The mean nearest-neighbour distance and formation energy of 10 crystals that contain molybdenum follow. They were calculated with GPAW 26.7.0, using LDA.

| crystal | structure | mean nearest-neighbour distance (Å) | formation energy (eV/atom) |
|---|---|---|---|
| Ga6Mo | Fm-3m | 2.73 | 0.0415 |
| NbMo2 | P4/mmm | 2.72 | −0.1063 |
| W3Mo | Fm-3m | 2.71 | −0.0089 |
| Zn6Mo | Fm-3m | 2.64 | −0.0165 |
| IrMo7 | Pm-3 | 2.54 | −0.0303 |
| AlMo6Ge | Pm-3 | 2.51 | −0.2470 |
| MoSe2 | R3m | 2.50 | −0.7350 |
| TaNbMoP3 | P-6 | 2.47 | −0.9766 |
| YMo6S8 | R-3 | 2.40 | −1.1410 |
| MoN | WC type | 2.15 | −0.7510 |

The formation energy ranges from −1.1410 eV/atom for YMo6S8 to 0.0415 eV/atom for Ga6Mo. The formation energy and the mean nearest-neighbour distance tend to rise together. A higher formation energy usually comes with a larger mean nearest-neighbour distance. Compare Zn6Mo and NbMo2. The formation energy of Zn6Mo is higher: −0.0165 eV/atom against −0.1063 eV/atom. But its mean nearest-neighbour distance is smaller: 2.64 Å against 2.72 Å.